## Results for crystals of space group Imm2 that contain oxygen: mean nearest-neighbour distance and refractive index

The table lists the mean nearest-neighbour distance and refractive index of 15 crystals of space group Imm2 that contain oxygen, calculated with PBE in VASP.

```
crystal	mean nearest-neighbour distance (Å)	long-wavelength refractive index
ZrHfTi2O8	1.983	2.50
BaTiSnPbO6	2.064	2.26
BaCaZr2O6	2.191	2.18
BaSrZr2O6	2.219	2.18
LaYAl2O6	1.998	2.11
LaLuAl2O6	1.989	2.10
SiGeSn2O8	1.876	2.10
Ge2N2O	1.807	2.05
MgZn2O3	1.991	2.03
Mg2Zn2SiGeO8	1.837	1.93
Mg3ZnO4	2.024	1.83
LiNO2	1.521	1.63
NaLi2N3O6	1.524	1.57
Na2LiN3O6	1.558	1.52
NaNO2	1.584	1.49
```

A higher refractive index is, for the most part, accompanied by a larger mean nearest-neighbour distance. SiGeSn2O8 and Mg3ZnO4 go against this tendency: SiGeSn2O8 has the higher refractive index of the two (2.10 against 1.83), yet its mean nearest-neighbour distance, 1.876 Å, is smaller than that of Mg3ZnO4, 2.024 Å. The 3 crystals that contain sodium have a mean refractive index of 1.53, the others one of 2.08.